Crystals of space group P2_1/m and their band gap, effective electron mass and lattice parameter b

The following table gives band gap, effective electron mass and lattice parameter b for 6 crystals of space group P2_1/m. Each value is a calculated one. The method is PBE+D3(BJ), and the program is the unnamed code.

| crystal | band gap (eV) | electron mass (mₑ) | b (Å) |
|---|---|---|---|
| Ga3InSe4 | 0.646 | 0.10 | 3.828 |
| BiSbS3 | 0.491 | 0.21 | 3.944 |
| As2SeSBr2 | 1.169 | 0.33 | 3.733 |
| ZnSn2O3 | 0.865 | 0.34 | 4.053 |
| ZnSnO2 | 0.941 | 0.40 | 3.436 |
| MgSnO2 | 1.716 | 0.63 | 3.516 |

Crystals with a larger band gap mostly have a larger effective electron mass as well. Ga3InSe4 and BiSbS3 break the pattern. The band gap is 0.646 eV for Ga3InSe4 and 0.491 eV for BiSbS3. The effective electron mass is 0.10 mₑ for Ga3InSe4 and 0.21 mₑ for BiSbS3, so that of Ga3InSe4 is smaller. Of all crystals here, MgSnO2 has the largest band gap, with 1.716 eV. At the other end is BiSbS3, with 0.491 eV.